Computed band gaps in crystals of space group Cmc2_1

For 9 crystals of space group Cmc2_1, we collect here the band gaps as obtained from r2SCAN calculations carried out in VASP. The geometries were taken from an earlier relaxation with PBEsol. The mean atomic mass simply reflects the formula of each crystal and is not a calculated result.

\begin{tabular}{lrr}
\hline
crystal & mean atomic mass (u) & band gap (eV) \\
\hline
MoCS & 47 & 0.00 \\
Si2N2O & 20 & 5.56 \\
Si2Sb2O & 63 & 0.25 \\
CoAs & 67 & 0.00 \\
BaZnF4 & 46 & 5.41 \\
Si2As2O & 44 & 1.32 \\
Si2P2O & 27 & 1.57 \\
Ag2GeS3 & 64 & 0.84 \\
Al3P2N & 26 & 2.30 \\
\hline
\end{tabular}

Crystals with a larger band gap tend to have a lower mean atomic mass. Among the departures from this tendency is BaZnF4. Its band gap of 5.41 eV exceeds the 1.57 eV of Si2P2O, whereas its mean atomic mass (46 u) is higher than the 27 u found for Si2P2O. A second exception concerns Ag2GeS3 and MoCS. Although Ag2GeS3 has the larger band gap (0.84 eV against 0.00 eV), its mean atomic mass is higher than that of MoCS (64 u against 47 u).